Listed in the table are the maximum atomic spin moments of 12 crystals that contain oxygen, computed with HSE03 using the unnamed code. The structures themselves come from an earlier relaxation with PBE, not from the method used for the properties. The mean atomic mass was not obtained from the calculations but simply worked out from each formula.

```
crystal	mean atomic mass (u)	max. spin moment of an atom (μB)
GdTaO4 (P2/c)	67.0	6.9
DyTaO4 (P2/c)	67.9	4.9
DyAgO2 (I4_1/amd)	75.6	4.9
NdAgO2 (I4_1/amd)	71.0	2.9
CrAsO4 (I-4)	31.8	2.4
TiNiO3 (R-3)	30.9	1.7
NiAgO2 (P6_3/mmc)	49.6	1.2
TiNbMo2O8 (C2/m)	38.4	1.1
KLaV2O6 (P4/mmm)	37.6	0.9
VO2 (P4_2/mnm)	27.6	0.8
CdCu3O4 (P3m1)	45.9	0.8
Mg2ZnCuO4 (R3m)	30.2	0.6
```

Crystals with a larger maximum atomic spin moment tend to have a higher mean atomic mass as well, although the trend is not strict. Look at TiNiO3 and CdCu3O4 to see that the rule is not strict: TiNiO3 has a larger maximum atomic spin moment (1.7 μB against 0.8 μB), but a lower mean atomic mass (30.9 u against 45.9 u). The maximum atomic spin moment ranges from 0.6 μB for Mg2ZnCuO4 up to 6.9 μB for GdTaO4.